**Computed density, basal-plane lattice thermal conductivity at 300 K and mean nearest-neighbour distance for a set of crystals that contain copper**

This table gives density, basal-plane lattice thermal conductivity at 300 K and mean nearest-neighbour distance for 9 crystals that contain copper. The values are not measured. They were calculated with r2SCAN, using the unnamed plane-wave code.

| crystal | structure | density (g/cm³) | basal-plane lattice thermal conductivity at 300 K (W/(m K)) | mean nearest-neighbour distance (Å) |
|---|---|---|---|---|
| GaCuHg2Se4 | I-4 | 6.96 | 1.1 | 2.4781 |
| GaCuHg2S4 | I-4 | 6.26 | 1.2 | 2.3628 |
| Tl2CuAgTe4 | I-4 | 6.79 | 2.5 | 2.6848 |
| Cu3SbTe4 | I-42m | 6.12 | 6.3 | 2.5963 |
| Cu2ZnSnS4 | P-42c | 4.60 | 9.1 | 2.3201 |
| GaCuSe2 | I-42d | 5.54 | 8.2 | 2.4139 |
| GaCuHg2Te4 | I-4 | 6.97 | 1.5 | 2.6496 |
| Al2CuAgTe4 | I-4 | 5.26 | 4.0 | 2.6318 |
| InCuTe2 | P-4m2 | 5.93 | 8.8 | 2.6485 |

In general, the basal-plane lattice thermal conductivity at 300 K is lower where the density is higher, although there are exceptions. InCuTe2 and Al2CuAgTe4 do not follow this tendency. InCuTe2 has the higher density (5.93 g/cm³ against 5.26 g/cm³), but its basal-plane lattice thermal conductivity at 300 K is higher (8.8 W/(m K) against 4.0 W/(m K)). The 3 crystals that contain mercury have a mean basal-plane lattice thermal conductivity at 300 K of 1.3 W/(m K). The mean for the other crystals is 6.5 W/(m K). The series GaCuHg2S4 1.2 W/(m K), GaCuHg2Se4 1.1 W/(m K), GaCuHg2Te4 1.5 W/(m K) differs in one element only, which moves down a group of the periodic table. Along the series the basal-plane lattice thermal conductivity at 300 K goes up at some steps and down at others.